### Films with (11-20) faces that contain antimony: electron affinity and band gap

Let's look at 9 films with (11-20) faces that contain antimony. We use VASP with HSEsol to calculate their electron affinity and band gap, and the table sums them up. We take the crystal structures as relaxed beforehand with PBE, and compute everything here on top of them.

| crystal | crystal structure | film | electron affinity (eV) | band gap (eV) |
|---|---|---|---|---|
| Al2SbAs(11-20) | P3m1 | 4.2 Å | 3.60 | 2.3 |
| In3SbAsP(11-20) | P3m1 | 4.4 Å | 3.53 | 2.0 |
| AlInSbP(11-20) | P3m1 | 8.6 Å | 3.75 | 1.8 |
| B2SbAs(11-20) | P3m1 | 3.6 Å | 4.11 | 1.7 |
| AlGaSbAs(11-20) | P3m1 | 8.4 Å | 3.88 | 1.6 |
| InSb(11-20) | wurtzite | 9.4 Å | 3.77 | 1.4 |
| AlGa2Sb2As(11-20) | P3m1 | 8.6 Å | 3.86 | 1.4 |
| In2SbAs(11-20) | P3m1 | 9.1 Å | 3.96 | 1.4 |
| GaInSb2(11-20) | R3m | 6.8 Å | 4.39 | 0.7 |

The table shows a clear tendency. Crystals whose electron affinity is larger mostly have a band gap that is smaller. Not every pair follows it. B2SbAs(11-20) has an electron affinity of 4.11 eV and InSb(11-20) one of 3.77 eV, but the band gap of B2SbAs(11-20) is 1.7 eV, which is larger than the 1.4 eV of InSb(11-20). Of all these crystals, GaInSb2(11-20) shows the smallest band gap at 0.7 eV, while Al2SbAs(11-20) reaches 2.3 eV, the largest band gap here. Averaging the band gap over the 3 crystals that contain gallium gives 1.2 eV. Over the remaining crystals it gives 1.8 eV.